**The mean nearest-neighbour distance, work function and surface energy of films with (110) faces that contain iridium**

Here we collect 9 films with (110) faces that contain iridium and list their mean nearest-neighbour distance, work function and surface energy. All values were calculated with r2SCAN, using VASP 6.6.1.

```
crystal        crystal structure    film  mean nearest-neighbour distance (Å)  work function (eV)  surface energy (J/m²)
LiGa2Ir(110)             Heusler   6.4 Å                               2.5689                4.42                    1.1
NiIrSiGe(110)               Pmm2   4.5 Å                               2.3804                4.99                    1.1
IrGeP(110)                Pmn2_1  10.1 Å                               2.3289                4.92                    1.4
MgIr2Si(110)             Heusler   8.4 Å                               2.5269                4.53                    1.5
YIr(110)               CsCl type  19.1 Å                               2.9174                3.80                    1.6
Al2CuIr(110)                Cmme   4.3 Å                               2.4899                4.76                    1.8
Al2RhIr(110)              P4/mmm   8.4 Å                               2.5370                5.02                    2.1
Ta2NbIr(110)             Heusler   9.0 Å                               2.7069                4.64                    2.7
Ir(110)                      fcc   4.1 Å                               2.5539                4.76                    3.0
```

A larger work function usually goes with a smaller mean nearest-neighbour distance in this table. This is a tendency, and it has exceptions. The tendency does not hold everywhere. Take Al2RhIr(110) and IrGeP(110): Al2RhIr(110) has the larger work function, 5.02 eV against 4.92 eV, but its mean nearest-neighbour distance of 2.5370 Å is larger than the 2.3289 Å of IrGeP(110). Ir(110) and MgIr2Si(110) likewise do not follow the tendency. With 4.76 eV, Ir(110) has the larger work function (compared with 4.53 eV for MgIr2Si(110)), but the mean nearest-neighbour distance of Ir(110) is larger, 2.5539 Å as opposed to 2.5269 Å. The work function runs from 3.80 eV for YIr(110) up to 5.02 eV for Al2RhIr(110).